We ran r2SCAN calculations in GPAW for 17 crystals that contain indium. The table shows the resulting band gaps. Before these calculations, the structures were relaxed with a different method, PBE. The mean atomic mass is not a calculated result. It follows from the formula.

| crystal | structure | mean atomic mass (u) | band gap (eV) |
|---|---|---|---|
| AlInO3 | R3c | 37.96 | 2.89 |
| ScGa2InO6 | Cm | 39.52 | 2.47 |
| In2Ge2O7 | C2/m | 44.26 | 2.38 |
| GaInS3 | R32 | 56.14 | 0.63 |
| LaIn2N3 | P-3m1 | 68.43 | 0.61 |
| LiIn2Cu3 | P-3m1 | 71.20 | 0.00 |
| MnInNi2 | Heusler | 71.79 | 0.00 |
| GaInAsP | R3m | 72.61 | 0.56 |
| AlGaInAs3 | Imm2 | 72.72 | 0.74 |
| Al2In3As4P | Cm | 72.91 | 0.92 |
| AlIn2SbP2 | P3m1 | 73.39 | 0.00 |
| In2PCl | Pmn2_1 | 74.02 | 0.69 |
| Al4In2Sb4AsP | P3m1 | 77.54 | 0.00 |
| InNiCu | P6_3/mmc | 79.02 | 0.00 |
| InAgTeS | C2 | 95.59 | 0.26 |
| InSe | rock salt | 96.90 | 0.00 |
| InCuTe2 | P4/mmm | 108.39 | 0.00 |

Group the crystals by whether they contain oxygen. The 3 that do have a mean band gap of 2.58 eV. Those that do not have a mean of 0.32 eV. Crystals with a higher mean atomic mass tend to have a smaller band gap. Take In2PCl and LiIn2Cu3. The mean atomic mass of In2PCl is higher (74.02 u vs. 71.20 u), but its band gap is larger (0.69 eV vs. 0.00 eV). This goes against the trend. Compare Al2In3As4P with LaIn2N3 as well. The mean atomic mass is 72.91 u for Al2In3As4P and 68.43 u for LaIn2N3. So Al2In3As4P has the higher mean atomic mass. But the band gap of Al2In3As4P (0.92 eV) is larger than that of LaIn2N3 (0.61 eV). This is a further exception. These calculations do not show whether all of these crystals can be made. Some exist only on paper.